## Calculated energy above the bulk and maximum atomic spin moment of sheets that contain chlorine

Calculations with r2SCAN+rVV10 in the unnamed plane-wave code gave energy above the bulk and maximum atomic spin moment for 6 sheets that contain chlorine. The results are listed below.

```
crystal               form  energy above the bulk (J/m²)  max. spin moment of an atom (μB)
CrClO             2 layers                          0.25                               2.4
CoCl2             5 layers                          0.24                               2.6
NiIClO8       single layer                          0.24                               1.7
MnCl3             2 layers                          0.18                               3.6
CrCl3         single layer                          0.21                               2.7
MnCrAl2Cl4O4  single layer                          0.24                               3.3
```

A larger maximum atomic spin moment mostly goes with a lower energy above the bulk. CrClO and NiIClO8 break the trend. The maximum atomic spin moment is larger for CrClO (2.4 μB) than for NiIClO8 (1.7 μB). The energy above the bulk is higher for CrClO (0.25 J/m²) than for NiIClO8 (0.24 J/m²).